For 12 crystals that contain gallium, the band gaps were calculated with r2SCAN+rVV10 using VASP 6.6.1. The results are given below. The crystal structures had been relaxed beforehand with PBEsol. The mean atomic mass is not a calculated result but follows from the formula.

```
crystal	structure	mean atomic mass (u)	band gap (eV)
ZrGa3	I4/mmm	75.1	0.0
AgGaS2	Pmn2_1	60.4	0.0
Ga4InSb3As2	R3m	90.9	0.0
Al2GaInSb4	Pm	90.7	0.5
GaCuSe2	I-42d	72.8	0.6
GaBPN	P3m1	31.4	0.7
TaGaPb2N4	P4mm	90.1	0.8
ScGa2In3N6	Cm	51.1	1.1
Sc4AlGa3N8	Cm	33.0	1.2
Al3Ga2AsP4	R3m	41.9	1.4
AlGaInN3	Cc	42.3	2.1
KNaGa2O4	P-1	33.2	3.7
```

Crystals with a larger band gap tend to have a lower mean atomic mass. The tendency does not hold for AlGaInN3 and GaBPN. The band gap of AlGaInN3 is larger, 2.1 eV against 0.7 eV, but its mean atomic mass, 42.3 u, is higher than that of GaBPN, 31.4 u. TaGaPb2N4 and AgGaS2 form a further exception: TaGaPb2N4 has the larger band gap (0.8 eV against 0.0 eV), yet its mean atomic mass is higher than that of AgGaS2 (90.1 u against 60.4 u).